# Results for crystals of two elements: bulk modulus, density and volume per atom

Here you'll find 13 crystals of two elements. For each, the bulk modulus, density and volume per atom were calculated with BLYP in VASP 6.6.1.

```
crystal,bulk modulus (GPa),density (g/cm³),volume per atom (Å³)
AlSb (wurtzite),42.1,3.891,31.74
YSe (zinc blende),46.1,4.075,34.20
InP (wurtzite),48.2,4.321,28.02
GaP (wurtzite),64.6,3.803,21.98
YSe (rock salt),69.8,5.503,25.33
AlP (wurtzite),75.1,2.234,21.54
TiAl (P4/mmm),103.0,3.721,16.70
BP (wurtzite),148.4,2.861,12.12
LaB6 (Pm-3m),164.9,4.611,10.48
YB6 (Pm-3m),165.3,3.647,10.00
LuB6 (Pm-3m),166.6,5.764,9.87
MoB2 (P6/mmm),271.2,7.118,9.14
WB2 (P6/mmm),286.7,12.327,9.23
```

There is a general tendency here: the volume per atom is mostly smaller where the bulk modulus is higher. YSe (zinc blende) doesn't follow this tendency: its bulk modulus is higher than that of AlSb (46.1 GPa against 42.1 GPa), yet its volume per atom is larger (34.20 Å³ against 31.74 Å³). The series BP 148.4 GPa, AlP 75.1 GPa, GaP 64.6 GPa, InP 48.2 GPa swaps one element for the next one down its group, and each time the bulk modulus goes down.